### Crystals that contain indium compared by elastic constant C44, Poisson's ratio and elastic constant C33

Here we have 6 crystals that contain indium, and for each one the elastic constant C44, Poisson's ratio and elastic constant C33 were calculated with PBEsol, using VASP 6.6.1.

| crystal | structure | C44 (GPa) | Poisson's ratio | C33 (GPa) |
|---|---|---|---|---|
| InNi3 | I4/mmm | 93.78 | 0.355 | 206.88 |
| Sc2GaInO6 | R-3 | 53.01 | 0.301 | 201.57 |
| Ga2InCuO4 | P-6m2 | 36.98 | 0.308 | 427.03 |
| GaIn2Sb2As | I-4m2 | 32.86 | 0.282 | 73.03 |
| LiInO2 | P4_12_12 | 23.65 | 0.353 | 107.84 |
| LiInTe2 | I-42d | 14.91 | 0.325 | 38.35 |

The elastic constant C44 and the elastic constant C33 go the same way on the whole, in that the higher the one, the higher the other, as a rule rather than without fail. The tendency does not hold for every pair. InNi3 has the higher elastic constant C44 (93.78 GPa against 36.98 GPa for Ga2InCuO4), yet its elastic constant C33 of 206.88 GPa is lower than that of Ga2InCuO4, at 427.03 GPa. Of all the crystals here, the elastic constant C44 is highest for InNi3 (93.78 GPa) and lowest for LiInTe2 (14.91 GPa).